# Crystals of four elements, calculated density of states near the Fermi level and formation energy

The table below lists the density of states near the Fermi level and formation energy of 19 crystals of four elements, calculated at the r2SCAN level with GPAW 26.7.0. The mean atomic mass is not a calculated result: it follows directly from the chemical formula.

```
crystal       structure  mean atomic mass (u)  DOS within 0.2 eV of the Fermi level (states/eV per atom)  formation energy (eV/atom)
InNi3Au3Sn         Pmm2                 125.1                                                       0.73                       0.195
PdWMoSi3           Amm2                  78.4                                                       0.69                       0.011
Ni3Pt2Si3Ge2       P3m1                  79.6                                                       0.43                      -0.063
AlInCo4B4          Cmmm                  42.1                                                       0.53                      -0.111
TiTaVGe3           Imm2                  82.9                                                       0.74                      -0.142
NbWSiC              R3m                  79.2                                                       0.75                      -0.158
Nb3AlPtW3            R3                 131.5                                                       1.12                      -0.169
HfTi2TaSi4         Pmmm                  70.9                                                       0.54                      -0.418
HfTi2NbSi4         Pmmm                  59.9                                                       0.52                      -0.451
TiNbSi3Ge            C2                  49.6                                                       0.26                      -0.470
Hf2TiIrSi4           Pm                  88.7                                                       0.41                      -0.603
BaZrNi2Sb2          R3m                  98.2                                                       0.31                      -0.741
Ti2TaAlRu4       P4/mmm                  88.5                                                       0.15                      -0.820
Li2InSbSe4        I-4m2                  70.8                                                       0.08                      -0.821
Zn2CdSnO4          P3m1                  53.2                                                       0.06                      -1.249
TiTaCN              R3m                  63.7                                                       0.33                      -1.251
InCuGe2O6            R3                  42.0                                                       0.44                      -1.556
KNb2BiO6          I-42m                  53.0                                                       0.34                      -2.302
KYNb2O6           I-42m                  41.0                                                       0.38                      -2.895
```

The data suggest that the density of states near the Fermi level is generally higher for crystals with a higher formation energy. This does not hold for every pair. TiNbSi3Ge has the higher formation energy (-0.470 eV/atom against -1.556 eV/atom for InCuGe2O6), yet its density of states near the Fermi level is lower: 0.26 states/eV per atom against 0.44 states/eV per atom. The 3 crystals that contain tungsten have a mean density of states near the Fermi level of 0.85 states/eV per atom, against 0.39 states/eV per atom for the remainder. For density of states near the Fermi level, the extremes are Nb3AlPtW3 at 1.12 states/eV per atom and Zn2CdSnO4 at 0.06 states/eV per atom, the former being the highest and the latter the lowest in the table. These results say nothing about whether every crystal listed can be synthesised. Some are known only from calculation.